## Results for single layers: density of states near the Fermi level, work function and energy above the bulk

Calculations with r2SCAN+D3(BJ) in the unnamed code give the density of states near the Fermi level, work function and energy above the bulk listed below for 10 single layers.

| crystal | DOS within 0.2 eV of the Fermi level (states/eV per atom) | work function (eV) | energy above the bulk (J/m²) |
|---|---|---|---|
| NbMoS4 | 0.450 | 6.184 | 0.5 |
| NbW2S6 | 0.304 | 5.941 | 0.5 |
| ZrHfV2Se8 | 0.279 | 5.801 | 0.4 |
| VS2 | 0.761 | 5.586 | 0.5 |
| HfTaNb2S8 | 0.358 | 5.580 | 0.4 |
| Nb2PdSe2S4 | 0.168 | 5.444 | 0.4 |
| TiSe2 | 0.272 | 5.427 | 0.4 |
| Zr2TiTe6 | 0.304 | 4.948 | 0.4 |
| CuTe | 0.332 | 4.656 | 0.4 |
| TiNbSe | 0.569 | 4.393 | 0.7 |

Knowing the work function of a crystal in this table gives no clear indication of its energy above the bulk. The largest work function in the table belongs to NbMoS4, at 6.184 eV, and the smallest to TiNbSe, at 4.393 eV. Averaged over the 5 crystals that contain sulfur, the work function is 5.747 eV. For the remaining crystals the mean is 5.045 eV.